Each row gives the minimum direct gap and electron affinity of one of 10 films with (100) faces that contain oxygen, as calculated with PBEsol in GPAW 26.7.0. The crystal structures were relaxed beforehand with PBE.

```
crystal,crystal structure,film,minimum direct gap (eV),electron affinity (eV)
Al2O3(100),C2/m,17.4 Å,4.42,2.67
ZrO2(100),Pca2_1,10.6 Å,3.69,3.45
ZrTiO4(100),I-4m2,3.9 Å,3.76,3.82
HfTiO4(100),P-42_1m,9.5 Å,2.83,4.76
TiO2(100),C2/m,11.7 Å,2.95,4.76
CdSO4(100),Pmn2_1,6.6 Å,2.96,4.80
Ga2O3(100),C2/m,6.1 Å,2.00,5.13
MgTaNbO6(100),P4_2nm,9.5 Å,2.62,5.36
SnSiO4(100),P2_1,9.3 Å,2.48,5.69
SnO2(100),–,"7 Å, O at the surface",1.51,6.39
```

- Minimum direct gap ranges from 1.51 eV for SnO2(100) to 4.42 eV for Al2O3(100).
- Where the electron affinity is larger, the minimum direct gap is mostly smaller.
- The tendency fails for CdSO4(100) and HfTiO4(100). Although CdSO4(100) has the larger electron affinity (4.80 eV against 4.76 eV), its minimum direct gap is larger (2.96 eV against 2.83 eV).